**Films with (110) faces that contain nickel: calculated density of states near the Fermi level, work function and surface energy**

The following values of density of states near the Fermi level, work function and surface energy for 7 films with (110) faces that contain nickel are calculated, not measured. The calculations used LDA as implemented in CP2K.

| crystal | crystal structure | film | DOS within 0.2 eV of the Fermi level (states/eV per atom) | work function (eV) | surface energy (J/m²) |
|---|---|---|---|---|---|
| VNi2(110) | Immm | 10.2 Å | 0.875 | 5.1 | 2.821 |
| Al2CoNi(110) | P4/mmm | 5.9 Å | 0.604 | 4.9 | 2.217 |
| CoNiSi4(110) | I4_1/amd | 5.7 Å | 0.557 | 5.1 | 1.994 |
| MgNi(110) | CsCl type | 12.8 Å | 0.530 | 3.8 | 1.299 |
| NiSn(110) | Pnma | 9.6 Å | 0.507 | 4.6 | 1.577 |
| AlNi(110) | CsCl type | 10.1 Å | 0.473 | 4.9 | 1.952 |
| NiSi(110) | Pmmn | 8.8 Å | 0.235 | 4.9 | 1.268 |

The surface energy and the density of states near the Fermi level tend to go up and down together across the table. The tendency does not hold for MgNi(110) and AlNi(110). Although MgNi(110) has a higher density of states near the Fermi level (0.530 states/eV per atom, against 0.473 states/eV per atom for AlNi(110)), its surface energy of 1.299 J/m² is lower than the 1.952 J/m² of AlNi(110). Of the crystals listed, VNi2(110) has the highest density of states near the Fermi level (0.875 states/eV per atom) and NiSi(110) the lowest (0.235 states/eV per atom).